Calculated maximum shift of a host atom, defect formation energy and gap between filled and empty levels of 8 point defects in crystals that contain indium are given below. Method: r2SCAN. Program: VASP 6.6.1.

| crystal | crystal structure | defect | max. shift of a host atom (Å) | defect formation energy (eV) | gap between filled and empty levels (eV) |
|---|---|---|---|---|---|
| GaIn2AsP2 | P3m1 | P vacancy (next to 3 Ga and 1 In), cell of 23 atoms | 0.79 | 2.860 | 0.000 |
| AlIn4As5 | Imm2 | Al-on-In antisite (site 1 of 2), cell of 30 atoms | 0.15 | −0.422 | 0.562 |
| YV2InO8 | I-4 | O vacancy (3-fold site), cell of 23 atoms | 0.46 | 4.695 | 0.000 |
| Al3In2Sb3As2 | Cm | As-on-In antisite (next to 4 Sb), cell of 30 atoms | 0.16 | 1.448 | 0.763 |
| MgIn4CdSe8 | F-43m | Se vacancy (next to 1 Cd and 3 In), cell of 27 atoms | 1.86 | 3.062 | 0.000 |
| AlGaIn2AsP3 | Amm2 | P-on-As antisite, cell of 32 atoms | 0.06 | −0.145 | 1.206 |
| Al2InP3 | Pmm2 | P vacancy (site 4 of 4), cell of 23 atoms | 0.15 | 4.870 | 0.000 |
| GaInP2 | P3m1 | P-on-In antisite, cell of 36 atoms | 0.25 | 2.140 | 0.243 |

The 4 crystals that contain aluminium have a mean gap between filled and empty levels of 0.633 eV, the others one of 0.061 eV. The table shows a tendency toward a smaller gap between filled and empty levels in crystals with a higher defect formation energy. The As-on-In antisite in Al3In2Sb3As2 and the Al-on-In antisite in AlIn4As5 depart from this. The defect formation energy of the As-on-In antisite in Al3In2Sb3As2 is higher (1.448 eV against −0.422 eV), but its gap between filled and empty levels is larger (0.763 eV against 0.562 eV).